**Calculated net spin moment per atom, degree of spin polarisation near the Fermi level and density of states near the Fermi level for crystals of four elements**

Calculations with LDA in SIESTA 5.4.2 supplied the net spin moment per atom, degree of spin polarisation near the Fermi level and density of states near the Fermi level shown for the 15 crystals of four elements in this table. Atomic positions and cells were taken from a prior relaxation with PBE.

| crystal | structure | net moment per atom (μB) | degree of spin polarisation (%) | DOS within 0.2 eV of the Fermi level (states/eV per atom) |
|---|---|---|---|---|
| Sr2RuSnO6 | Fm-3m | 0.2 | 76.8 | 0.45 |
| Ba2VSbO6 | P4/mmm | 0.1 | 71.6 | 0.29 |
| Sc3MnBC3 | Cm | 0.2 | 12.0 | 0.57 |
| MnCo2RuGe2 | P-3m1 | 0.8 | 60.1 | 0.52 |
| Fe2Ni3Pd2Ru | Pmm2 | 1.1 | 4.9 | 1.23 |
| Mn3Ni3SbP2 | P-6 | 0.8 | 53.0 | 0.74 |
| Sr2ZrRuO6 | I4/m | 0.2 | 76.0 | 0.30 |
| BaSrRu2O6 | P4/mmm | 0.3 | 10.7 | 0.67 |
| LiTiC2O6 | R32 | 0.1 | 100.0 | 0.33 |
| Ti2Nb2Co5Ni | P4/mmm | 0.3 | 3.2 | 1.37 |
| MnAl4CoNi4 | P4mm | 0.4 | 9.3 | 0.51 |
| Sr2HfRuO6 | C2/m | 0.2 | 80.6 | 0.31 |
| Fe2Ni3Pd2Pt | Pmm2 | 1.1 | 59.7 | 0.83 |
| SrRu2PbO6 | I-42m | 0.3 | 21.9 | 0.67 |
| BaCaRu2O6 | Imm2 | 0.3 | 1.5 | 0.77 |

Of the crystals in the table, Ti2Nb2Co5Ni has the highest density of states near the Fermi level, at 1.37 states/eV per atom, and Ba2VSbO6 has the lowest, at 0.29 states/eV per atom. The density of states near the Fermi level and the degree of spin polarisation near the Fermi level largely move against each other, and a lower degree of spin polarisation near the Fermi level is found mostly among the crystals whose density of states near the Fermi level is higher. Compare Fe2Ni3Pd2Pt with MnAl4CoNi4. The former has the higher density of states near the Fermi level, 0.83 states/eV per atom against 0.51 states/eV per atom, but its degree of spin polarisation near the Fermi level is higher, 59.7 % against 9.3 %. A similar exception holds for LiTiC2O6 compared with Ba2VSbO6: with 0.33 states/eV per atom against 0.29 states/eV per atom, LiTiC2O6 has the higher density of states near the Fermi level, but its degree of spin polarisation near the Fermi level is higher, at 100.0 % as opposed to 71.6 % for Ba2VSbO6. A near match in density of states near the Fermi level (0.52 states/eV per atom for MnCo2RuGe2, 0.51 states/eV per atom for MnAl4CoNi4) does not carry over to the degree of spin polarisation near the Fermi level, which is 60.1 % for MnCo2RuGe2 and 9.3 % for MnAl4CoNi4.